# Computed mean nearest-neighbour distance and density of states near the Fermi level of crystals of space group R-3m that contain aluminium

We run VASP 6.6.1 with PBEsol on 10 crystals of space group R-3m that contain aluminium and report their calculated mean nearest-neighbour distance and density of states near the Fermi level in the table.

| crystal | mean nearest-neighbour distance (Å) | DOS within 0.2 eV of the Fermi level (states/eV per atom) |
|---|---|---|
| VAlC2 | 2.07 | 0.26 |
| Nb5Al2C3 | 2.31 | 0.30 |
| Al3Cu2 | 2.56 | 0.32 |
| TiAlN2 | 2.05 | 0.32 |
| LiAl2AuPd4 | 2.55 | 0.38 |
| MgAl7 | 2.84 | 0.38 |
| LiAl2AgPd4 | 2.56 | 0.39 |
| LiAl2CuPd4 | 2.58 | 0.41 |
| AlIn | 3.05 | 0.45 |
| TiTaAl3Co3 | 2.63 | 0.63 |

Of all entries, TiTaAl3Co3 has the highest density of states near the Fermi level, at 0.63 states/eV per atom, and VAlC2 has the lowest, at 0.26 states/eV per atom. Crystals with a larger mean nearest-neighbour distance mostly have a higher density of states near the Fermi level as well.

An exception is MgAl7, whose mean nearest-neighbour distance of 2.84 Å is larger than that of LiAl2CuPd4 (2.58 Å), while its density of states near the Fermi level, 0.38 states/eV per atom, is lower than that of LiAl2CuPd4, 0.41 states/eV per atom. Going down the group in LiAl2CuPd4 0.41 states/eV per atom, LiAl2AgPd4 0.39 states/eV per atom, LiAl2AuPd4 0.38 states/eV per atom, the density of states near the Fermi level decreases every time.